Calculations with PBE in VASP were carried out for 10 crystals that contain iodine, and the resulting volume per atom and density are tabulated below. Unlike the other columns, the mean atomic mass is obtained from the formula alone and was not calculated.

| crystal | structure | volume per atom (Å³) | density (g/cm³) | mean atomic mass (u) |
|---|---|---|---|---|
| PbI3 | Cu3Au type | 36.47 | 6.69 | 147.0 |
| Tl3ICl2 | P4mm | 40.15 | 5.59 | 135.2 |
| CsI4 | F-43m | 53.00 | 4.01 | 128.1 |
| SbI | CsCl type | 30.50 | 6.77 | 124.3 |
| CdI2 | CdI2 type | 40.68 | 4.98 | 122.1 |
| CuI | Pm-3n | 35.36 | 4.47 | 95.2 |
| MgScI2 | P4/mmm | 30.11 | 4.45 | 80.8 |
| Mg3I2 | R-3c | 37.12 | 2.92 | 65.3 |
| Al3Si2I | Cmmm | 29.00 | 2.52 | 44.0 |
| KBe4I | P4/mmm | 19.41 | 2.88 | 33.7 |

At one end of the range lies CsI4, whose volume per atom of 53.00 Å³ is the largest in the table. At the other end lies KBe4I, with 19.41 Å³. As a rule, though not without exceptions, the volume per atom is larger for those crystals whose mean atomic mass is higher. The trend does not hold for PbI3 and CdI2: although PbI3 has the higher mean atomic mass of the two (147.0 u against 122.1 u), its volume per atom of 36.47 Å³ is smaller than the 40.68 Å³ of CdI2. With PBE, volumes are usually slightly overestimated, and the densities slightly underestimated.